## Calculated formation energy and volume per atom for crystals of space group I-4m2

Below are the formation energy and volume per atom for 7 crystals of space group I-4m2, calculated with PET-OMat-S+D3(BJ) as implemented in UPET. The mean atomic mass given in the table is derived from the formula alone.

| crystal | formation energy (eV/atom) | mean atomic mass (u) | volume per atom (Å³) |
|---|---|---|---|
| GaIn2N3 | -0.194 | 56.9 | 14.2 |
| GaIn2P3 | -0.240 | 65.4 | 23.7 |
| GaIn2As3 | -0.191 | 87.4 | 26.6 |
| MgCd2Se3 | -0.774 | 81.0 | 27.7 |
| ZnHg2Te3 | -0.175 | 141.6 | 32.7 |
| GaIn2Sb3 | -0.038 | 110.8 | 32.9 |
| LaAlTe3 | -0.824 | 109.7 | 36.3 |

On the whole, a larger volume per atom goes along with a higher mean atomic mass in this set. This does not hold for LaAlTe3 and ZnHg2Te3: the volume per atom of LaAlTe3 is larger (36.3 Å³ compared with 32.7 Å³), but its mean atomic mass is lower, 109.7 u against 141.6 u. Splitting the table, the 4 crystals that contain indium come to a mean volume per atom of 24.4 Å³, and the others to 32.2 Å³.